The table lists cohesive energies for 10 crystals that contain nitrogen, calculated with Hartree-Fock in VASP 6.6.1. The crystal structures had been relaxed with HSE06 before these calculations. The column for mean atomic mass is taken from the formula, not from the calculations.

| crystal | mean atomic mass (u) | cohesive energy (eV/atom) |
|---|---|---|
| BeCN2 (I-42d) | 12 | 3.51 |
| PNO (I2_12_12_1) | 20 | 2.69 |
| ZnCN2 (R-3m) | 26 | 2.70 |
| BeGeN2 (I-42d) | 27 | 3.04 |
| MgGeN2 (R-3m) | 31 | 1.47 |
| AsNO (I2_12_12_1) | 35 | 1.32 |
| CdCN2 (R-3m) | 38 | 2.55 |
| SbNO (I2_12_12_1) | 51 | 1.04 |
| HgCN2 (R-3m) | 60 | 1.86 |
| BePbN2 (I-42d) | 61 | 1.82 |

For the cohesive energy, the two ends of the table are SbNO at 1.04 eV/atom and BeCN2 at 3.51 eV/atom. Crystals with a higher cohesive energy mostly have a lower mean atomic mass. The tendency does not hold for HgCN2 and AsNO. The cohesive energy of HgCN2 is higher, at 1.86 eV/atom against 1.32 eV/atom, but its mean atomic mass is higher: 60 u against 35 u. The cohesive energy drops steadily along ZnCN2 2.70 eV/atom, CdCN2 2.55 eV/atom, HgCN2 1.86 eV/atom, where a single element is replaced by the next one down its group.